# Worked example: birefringence, mean nearest-neighbour distance and density of crystals of two elements

Here 6 crystals of two elements are set out with their birefringence, mean nearest-neighbour distance and density. None of these figures is measured: each was computed with r2SCAN+D4 in the unnamed plane-wave code.

```
crystal,structure,"birefringence, extraordinary less ordinary index",mean nearest-neighbour distance (Å),density (g/cm³)
AcBr3,P6_3/m,0.0687,3.199,5.8
AcCl3,P6_3/m,0.0622,3.016,4.8
NaF,rock salt,0.0000,2.293,2.9
AcI3,P6_3/m,0.0793,3.424,6.0
AlAs,zinc blende,0.0000,2.451,3.7
MgF2,P4_2/mnm,0.0125,1.975,3.2
```

The birefringence and the density broadly rise together: the crystals with a higher birefringence are, for the most part, those with a higher density. Compare MgF2 with AlAs: MgF2 has the higher birefringence, 0.0125 as against 0.0000, and yet its density (3.2 g/cm³) is lower than that of AlAs (3.7 g/cm³). Taking the 3 crystals that contain actinium on their own, we find a mean birefringence of 0.0701. For the remainder the mean is 0.0042.